Band gap and effective hole mass in crystals that contain titanium

Below you find the band gap and effective hole mass of 6 crystals that contain titanium. None of these values were measured. They were calculated with r2SCAN in VASP. The crystal structures were relaxed before these calculations. This was done with another method, r2SCAN+D3(BJ). The column with the mean atomic mass needs no calculation. You can get it from the formula alone.

```
crystal           band gap (eV)  hole mass (mₑ)  mean atomic mass (u)
TiBr4 (C2/c)              1.904           0.988                 73.50
TiBr3Cl (C2)              1.877           1.089                 64.61
ZrTiSe2S2 (P3m1)          0.323           0.200                 60.19
HfTiS4 (P2/m)             0.542           0.637                 59.10
TiSn2SeS5 (P3m1)          0.439           0.565                 58.28
TiSn2S6 (C2/m)            0.614           0.680                 53.07
```

Now compare the effective hole mass with the band gap. Crystals with a larger effective hole mass mostly have a larger band gap as well. This is a tendency, not a strict rule. The trend has exceptions, and TiBr3Cl and TiBr4 are one example. TiBr3Cl has a larger effective hole mass than TiBr4 (1.089 mₑ versus 0.988 mₑ). Still, the band gap of TiBr3Cl is smaller (1.877 eV versus 1.904 eV). The effective hole mass is largest for TiBr3Cl. Its value is 1.089 mₑ. The effective hole mass is smallest for ZrTiSe2S2. Its value is 0.200 mₑ.